We calculated the density, lattice parameter c and lattice parameter b of 11 crystals of space group C222 that contain oxygen with PET-OMat-S, using UPET 0.3.1, and list them in the following table.

```
crystal    density (g/cm³)  c (Å)  b (Å)
Hf3SnO8               7.62   5.66  10.65
ZrGe2O6               3.10   6.29  10.33
HfV2O6                3.36   6.36  10.32
ZrHfGe2O8             5.91   5.45  10.28
Ti2NbMoO8             4.43   5.56  10.02
ZrSi2O6               2.58   6.06   9.99
ZrTi2VO8              4.09   5.46   9.99
HfSi2O6               3.54   6.01   9.91
HfVIr2O8              8.16   5.54   9.86
Ge2SnO6               3.55   6.18   9.82
TiSi2O6               2.30   5.86   9.50
```

TiSi2O6 sits at the bottom of the lattice parameter b range with 9.50 Å, and Hf3SnO8 at the top with 10.65 Å. The table shows no clear relation between lattice parameter b and density. The 3 crystals that contain silicon have a mean lattice parameter b of 9.80 Å, the others one of 10.16 Å. The series TiSi2O6 9.50 Å, ZrSi2O6 9.99 Å, HfSi2O6 9.91 Å shows no steady trend in lattice parameter b as the element moves down its group. For HfVIr2O8 and Ge2SnO6, the lattice parameter b is almost the same, 9.86 Å and 9.82 Å, whereas the density is clearly different, 8.16 g/cm³ and 3.55 g/cm³.